Below are the band gaps of 6 crystals that contain lithium. The values are results of WC calculations carried out with SIESTA. The geometries were taken from earlier relaxations with PBE. The mean atomic mass depends only on the formula and is therefore not a calculated result.

| crystal | structure | band gap (eV) | mean atomic mass (u) |
|---|---|---|---|
| Li2TaNbO6 | Pmm2 | 1.72 | 38.37 |
| LiTaO3 | P4/mbm | 2.21 | 47.18 |
| LiNbO3 | R3c | 3.40 | 29.57 |
| LiFe3Co3Si2Ge2 | R3m | 0.00 | 50.25 |
| NaLiAl2O4 | Pc | 3.96 | 18.49 |
| LiLaSnP2 | Pmmm | 0.00 | 65.30 |

Crystals with a larger band gap mostly have a lower mean atomic mass. The trend is broken by LiTaO3 and Li2TaNbO6. With 2.21 eV, LiTaO3 has a larger band gap than Li2TaNbO6 with 1.72 eV, but the mean atomic mass of LiTaO3 (47.18 u) is higher than that of Li2TaNbO6 (38.37 u).